Table of elastic constant C12, maximum atomic spin moment, Fermi velocity and degree of spin polarisation near the Fermi level for crystals that contain iron

Using VASP and BEEF-vdW, we calculated the elastic constant C12, maximum atomic spin moment, Fermi velocity and degree of spin polarisation near the Fermi level of 7 crystals that contain iron, and the table that follows lists them for each crystal.

```
crystal  structure  C12 (GPa)  max. spin moment of an atom (μB)  mean Fermi velocity (×10⁵ m/s)  degree of spin polarisation (%)
FeCo2Pb    Heusler        111                              3.00                             2.1                            65.58
ZnFeCo2    Heusler        148                              2.67                             2.6                            52.86
GaFeCo2    Heusler        152                              2.78                             6.0                            49.47
Fe2CoPb      F-43m        108                              2.79                             2.9                            49.32
Fe2CoSn      F-43m        130                              2.74                             3.1                            38.84
InFeCo2    Heusler        126                              2.85                             4.7                             5.46
Fe2CoGe      F-43m        159                              2.67                             3.4                             1.12
```

On the whole, the maximum atomic spin moment falls as the elastic constant C12 rises: where the elastic constant C12 is higher, the maximum atomic spin moment is usually smaller. You can see an exception in FeCo2Pb and Fe2CoPb: FeCo2Pb has the higher elastic constant C12 of the two, 111 GPa compared with 108 GPa, and still its maximum atomic spin moment (3.00 μB) is larger than that of Fe2CoPb (2.79 μB). The elastic constant C12 ranges from 108 GPa for Fe2CoPb up to 159 GPa for Fe2CoGe. Consider the series Fe2CoGe 159 GPa, Fe2CoSn 130 GPa, Fe2CoPb 108 GPa, in which a single element is replaced by the next one down its group. The elastic constant C12 drops at each step.